This table gives the band gap on the k-point mesh and maximum atomic spin moment of 11 crystals that contain rubidium. The values come from r2SCAN calculations run in VASP 6.6.1. Before these calculations, all structures were relaxed with PBE+U. Gaps under 0.1 eV are given as zero.

| crystal | gap on the k-point mesh (eV) | max. spin moment of an atom (μB) |
|---|---|---|
| RbMn2O3 (R-3m) | 0.0 | 4.43 |
| Rb2KFe2O4 (Cmcm) | 0.6 | 3.59 |
| RbK2NiF6 (I4/m) | 0.2 | 0.91 |
| RbCoNiF6 (Imma) | 0.0 | 3.17 |
| Rb4CaFe3F12 (R-3m) | 0.0 | 3.69 |
| Rb4Ni2O5 (P2_1/c) | 1.2 | 1.73 |
| RbHfNiF7 (Cmcm) | 3.1 | 1.79 |
| Rb2FeGe2O6 (C222_1) | 0.2 | 3.59 |
| Rb2VF5 (Cmcm) | 1.1 | 1.84 |
| Rb2V2In2O7 (P-31m) | 0.4 | 1.82 |
| Rb2V2O5F2 (C2/c) | 3.2 | 0.00 |

The maximum atomic spin moment mostly falls as the band gap on the k-point mesh rises. Crystals with a larger band gap on the k-point mesh usually show a smaller maximum atomic spin moment. Against the trend, the maximum atomic spin moment of Rb2VF5 is larger than that of RbK2NiF6, at 1.84 μB against 0.91 μB. This holds although the band gap on the k-point mesh of Rb2VF5 is larger, at 1.1 eV against 0.2 eV.